**Data on films that contain germanium: mean nearest-neighbour distance and surface energy**

This table collects calculated mean nearest-neighbour distance and surface energy for 10 films that contain germanium, obtained with rigid-ion Morse as implemented in LAMMPS.

```
crystal,crystal structure,film,mean nearest-neighbour distance (Å),surface energy (J/m²)
Li2GeO3(100),Cmc2_1,9.6 Å,1.779,0.7
SrCoGe2O6(001),C2/c,10.5 Å,1.823,1.2
GeSnO4(001),I4_1/a,5.5 Å,1.790,1.0
ZnGeO3(10-11),R-3,16.5 Å,1.841,1.9
TiGeO4(100),Imm2,7.4 Å,1.735,0.8
GeO2(001),rutile,11.6 Å,1.809,2.5
ZrGeO4(010),Cmmm,6.7 Å,1.907,2.0
Ca2Ge3O8(110),C2/m,5.1 Å,1.815,1.2
Al2Ge2O7(001),C2/c,4.6 Å,1.648,2.1
SiGeO4(110),I4_1md,8.7 Å,1.711,1.9
```

Between mean nearest-neighbour distance and surface energy, the table shows no evident trend. Among these crystals, the highest surface energy belongs to GeO2(001), at 2.5 J/m², and the lowest to Li2GeO3(100), at 0.7 J/m². For GeO2(001) and Ca2Ge3O8(110), the mean nearest-neighbour distance is nearly identical (1.809 Å, 1.815 Å), while the surface energy is 2.5 J/m² and 1.2 J/m² respectively.